The defect formation energy and density of states near the Fermi level in this table rest on calculations with PBEsol in VASP 6.6.1 and cover 6 point defects in crystals that contain tin.

\begin{tabular}{lrrrr}
\hline
crystal & crystal structure & defect & defect formation energy (eV) & DOS within 0.4 eV of the Fermi level (states/eV per atom) \\
\hline
TiSn3Te4S4 & R3m & S vacancy (next to 2 Sn and 1 Ti), cell of 23 atoms & 1.26 & 0.4 \\
Si3Ge4Sn & P3m1 & F interstitial, cell of 33 atoms & -2.70 & 0.1 \\
Si4Ge4SnC & Cm & Si vacancy (site 3 of 4), cell of 29 atoms & 1.00 & 0.2 \\
SiGe7Sn4 & P3m1 & Si-on-Ge antisite (site 7 of 7), cell of 36 atoms & 0.21 & 0.2 \\
Ti5Sn3 & P6\_3/mcm & Sn vacancy, cell of 31 atoms & 3.67 & 1.0 \\
SnGeSiC & P6\_3mc & Si-on-Sn antisite, cell of 32 atoms & -0.08 & 0.1 \\
\hline
\end{tabular}

The defect formation energy and the density of states near the Fermi level mostly rise together: a higher defect formation energy usually comes with a higher density of states near the Fermi level. The defect energies apply to neutral defects, with atoms exchanged with the pure elements.